### Crystals that contain molybdenum: volume per atom, density and density of states near the Fermi level

Listed below are the volume per atom, density and density of states near the Fermi level of 11 crystals that contain molybdenum, as calculated with PBE in GPAW.

| crystal | structure | volume per atom (Å³) | density (g/cm³) | DOS within 0.2 eV of the Fermi level (states/eV per atom) |
|---|---|---|---|---|
| NbRu6Mo | P4/mmm | 14.468 | 11.41 | 1.068 |
| WMoC2 | Imm2 | 10.443 | 12.08 | 0.185 |
| MoP2 | C2/m | 14.746 | 5.93 | 0.245 |
| NbW2Mo | Pmmm | 16.404 | 14.08 | 0.435 |
| Al4NiRhMo2 | R-3m | 14.167 | 6.76 | 1.150 |
| TaMo5 | Cmmm | 16.118 | 11.34 | 0.539 |
| TaMo3As4 | P-6m2 | 16.677 | 9.56 | 0.412 |
| NbMoO5 | I4mm | 18.355 | 3.47 | 0.291 |
| WMoN2 | Pmm2 | 10.247 | 12.47 | 0.532 |
| TiAlWMo | F-43m | 15.734 | 9.36 | 1.071 |
| Al4WMo | F222 | 15.465 | 6.94 | 0.457 |

Of all entries, Al4NiRhMo2 has the highest density of states near the Fermi level (1.150 states/eV per atom) and WMoC2 the lowest (0.185 states/eV per atom). No clear connection between volume per atom and density of states near the Fermi level can be seen in these data. Of the entries, 3 contain aluminium. Their mean density of states near the Fermi level is 0.893 states/eV per atom, while the remaining crystals average 0.463 states/eV per atom.

Densities here are usually slightly too low, because PBE gives volumes slightly larger than measured.